### Computed ionisation energy and surface energy for a set of films that contain antimony

The ionisation energy and surface energy given here for 8 films that contain antimony were obtained by calculation, with PBE as the method and Quantum ESPRESSO as the code.

```
crystal,crystal structure,film,ionisation energy (eV),surface energy (J/m²)
Li2TaSbO6(11-20),R-3,10.4 Å,7.10,1.210
Al3Ga2Sb5(11-20),R3m,6.6 Å,4.77,0.520
GaAlSb2(11-20),P3m1,6.6 Å,4.98,0.462
Al2GaIn2Sb5(100),Imm2,6.8 Å,4.76,0.452
Al3Ga3Bi2SbAs3(010),Cm,6.4 Å,4.76,0.446
GaBSb2(11-20),R3m,8.1 Å,4.61,0.380
GaInSbP(11-20),R3m,6.4 Å,4.88,0.327
Bi3Sb(010),Cm,9.1 Å,4.26,0.288
```

Among all entries, Li2TaSbO6(11-20) shows the highest ionisation energy and Bi3Sb(010) the lowest ionisation energy, with values of 7.10 eV and 4.26 eV respectively. Comparing the columns shows that a higher surface energy mostly accompanies a higher ionisation energy, even if the pattern has exceptions. Not every pair fits the tendency. The ionisation energy of GaInSbP(11-20) (4.88 eV) is higher than that of Al2GaIn2Sb5(100) (4.76 eV), but the surface energy of GaInSbP(11-20), 0.327 J/m², is lower than the 0.452 J/m² found for Al2GaIn2Sb5(100).